Calculated Fermi velocity and density of states near the Fermi level, crystals of two elements

The following table holds Fermi velocity and density of states near the Fermi level of 9 crystals of two elements, as computed with optB86b-vdW in VASP. The structures come from an earlier relaxation with PBEsol, a different method from the one used here.

| crystal | mean Fermi velocity (×10⁵ m/s) | DOS within 0.2 eV of the Fermi level (states/eV per atom) |
|---|---|---|
| YGa2 (P6/mmm) | 6.4 | 0.41 |
| NiCu (WC type) | 3.4 | 0.84 |
| Ga3Au (Fm-3m) | 11.1 | 0.32 |
| NiRu (R-3m) | 3.7 | 1.31 |
| TaMo2 (Fmmm) | 7.8 | 0.51 |
| CrMo (Cmmm) | 5.6 | 0.78 |
| ZrN (rock salt) | 10.2 | 0.33 |
| CuO (P4_2/mmc) | 2.9 | 0.56 |
| AlW (Cmcm) | 3.9 | 0.62 |

The density of states near the Fermi level is highest for NiRu (1.31 states/eV per atom) and lowest for Ga3Au (0.32 states/eV per atom). The table shows the Fermi velocity mostly running against the density of states near the Fermi level: higher density of states near the Fermi level, lower Fermi velocity. Compare NiRu with CuO: the density of states near the Fermi level of NiRu is higher (1.31 states/eV per atom against 0.56 states/eV per atom), and still its Fermi velocity is higher, at 3.7 ×10⁵ m/s against 2.9 ×10⁵ m/s.